## Results: density and volume per atom of crystals of two elements

In the table, 9 crystals of two elements are listed together with their density and volume per atom, obtained from PET-OMat-S calculations performed in UPET. The mean atomic mass in the table is not a calculated result but follows from the chemical formula.

\begin{tabular}{lrrrr}
\hline
crystal & structure & density (g/cm³) & mean atomic mass (u) & volume per atom (Å³) \\
\hline
LaH3 & Fm-3m & 5.455 & 35.48 & 10.800 \\
CoSi & P4/mmm & 6.708 & 43.51 & 10.770 \\
BiO2 & P4\_2/mnm & 8.341 & 80.33 & 15.992 \\
Cu5Ir & C2/m & 11.379 & 84.99 & 12.402 \\
Co2Ir & P3m1 & 13.866 & 103.36 & 12.378 \\
AlPt & R-3m & 12.127 & 111.03 & 15.204 \\
TiW & R3 & 11.732 & 115.85 & 16.399 \\
Ta5Mo3 & P4/mmm & 14.408 & 149.07 & 17.181 \\
TaW5 & P2/m & 18.512 & 183.36 & 16.447 \\
\hline
\end{tabular}

The volumes per atom roughly follow the mean atomic masses, with the larger volumes per atom found mostly among the crystals of higher mean atomic mass. A counterexample is Co2Ir, whose mean atomic mass (103.36 u) is higher than that of BiO2 (80.33 u) but whose volume per atom (12.378 Å³) is smaller than the value for BiO2 (15.992 Å³). The smallest volume per atom was calculated for CoSi, 10.770 Å³, whereas Ta5Mo3 reaches the largest volume per atom in the set, 17.181 Å³.